### Crystals of the NiAs type: lattice parameter c and Poisson's ratio

The numbers in this table are calculated, not measured: lattice parameter c and Poisson's ratio for 14 crystals of the NiAs type, from PBE runs in VASP.

| crystal | c (Å) | Poisson's ratio |
|---|---|---|
| NiSi | 4.819 | 0.38 |
| PtSb | 5.537 | 0.38 |
| InN | 5.707 | 0.40 |
| NaBr | 7.535 | 0.30 |
| PdSi | 5.565 | 0.41 |
| TcN | 5.668 | 0.30 |
| CdTe | 7.148 | 0.42 |
| PtSi | 5.329 | 0.36 |
| AlN | 4.881 | 0.21 |
| TiAs | 6.125 | 0.27 |
| TaAs | 7.080 | 0.25 |
| NbCu | 4.716 | 0.41 |
| PbS | 7.333 | 0.29 |
| YN | 5.996 | 0.25 |

Lattice parameter c and Poisson's ratio look unrelated in this set, at least as far as we can tell from the table. Swapping one element for the next one down its group doesn't change the Poisson's ratio consistently: NiSi 0.38, PdSi 0.41, PtSi 0.36.